For 9 crystals that contain gallium, the minimum direct gap and effective hole mass were calculated with LDA in GPAW 26.7.0. The values are given below. The crystal structures had been relaxed beforehand with PBE. Unlike the other columns, the mean atomic mass is fixed by the formula.

\begin{tabular}{lrrrr}
\hline
crystal & structure & minimum direct gap (eV) & mean atomic mass (u) & hole mass (mₑ) \\
\hline
Ga2HgTe4 & I-4 & 0.54 & 121 & 0.139 \\
Ga5InP6 & Cm & 0.91 & 54 & 0.211 \\
AlGa2InP4 & Cm & 1.26 & 51 & 0.203 \\
GaP & wurtzite & 1.20 & 50 & 0.221 \\
Ga3In4BN8 & Pm & 0.33 & 49 & 0.159 \\
Ga6P5N & C222 & 0.67 & 49 & 0.187 \\
Ga3InN4 & Cm & 0.91 & 48 & 0.307 \\
Al3Ga3AsP5 & P1 & 1.50 & 43 & 0.244 \\
ScAlGaN3 & P3m1 & 1.95 & 31 & 0.671 \\
\hline
\end{tabular}

- Of all entries, the effective hole mass is largest for ScAlGaN3, at 0.671 mₑ, and smallest for Ga2HgTe4, at 0.139 mₑ.
- A tendency is seen for the minimum direct gap to be larger in crystals whose effective hole mass is larger.
- Ga3InN4 and AlGa2InP4 run against this. Ga3InN4 has the larger effective hole mass (0.307 mₑ against 0.203 mₑ), but its minimum direct gap, 0.91 eV, is smaller than the 1.26 eV of AlGa2InP4.
- Split by whether they contain aluminium, the crystals give mean effective hole masses of 0.373 mₑ (3 crystals) and 0.204 mₑ (the rest).